## Density and mean nearest-neighbour distance across crystals that contain phosphorus

The values below are calculated with MACE-MPA-0 in MACE 0.3.16 and cover the density and mean nearest-neighbour distance of 14 crystals that contain phosphorus. Unlike the other columns, the mean atomic mass comes directly from the formula rather than from the calculations.

\begin{tabular}{lrrrr}
\hline
crystal & structure & density (g/cm³) & mean atomic mass (u) & mean nearest-neighbour distance (Å) \\
\hline
HfRuP & P-62m & 11.5 & 104 & 2.5277 \\
HfMoP & P-62m & 10.9 & 102 & 2.5675 \\
AlIn3Sb2P2 & Pmm2 & 4.8 & 85 & 2.5776 \\
ReMoAs2P2 & Cm & 8.8 & 82 & 2.3388 \\
SrIn2P2 & P6\_3/mmc & 4.7 & 76 & 2.7455 \\
In5AsP2N2 & I-4m2 & 5.5 & 74 & 2.3823 \\
MgCd2AsP & P3m1 & 5.3 & 71 & 2.7264 \\
BaFe2AsP & I4mm & 6.3 & 71 & 2.4531 \\
Ni2P & P-62m & 7.4 & 49 & 2.2494 \\
In4AsPO10 & P1 & 5.6 & 45 & 1.8388 \\
Li4Co3MoP4 & Amm2 & 4.2 & 35 & 2.3721 \\
Al8AsP7 & R3m & 2.5 & 32 & 2.3813 \\
Na3MnPCO7 & P2\_1/m & 2.8 & 21 & 1.7072 \\
NaP2HO6 & R32 & 4.0 & 18 & 1.7206 \\
\hline
\end{tabular}

In most cases, the crystal with the higher mean atomic mass also has the larger mean nearest-neighbour distance. HfRuP departs from this trend: its mean atomic mass is higher than that of SrIn2P2 (104 u against 76 u), yet its mean nearest-neighbour distance is smaller (2.5277 Å against 2.7455 Å). The largest mean nearest-neighbour distance belongs to SrIn2P2, with 2.7455 Å. At the other end, the mean nearest-neighbour distance of Na3MnPCO7 is smallest, with 1.7072 Å.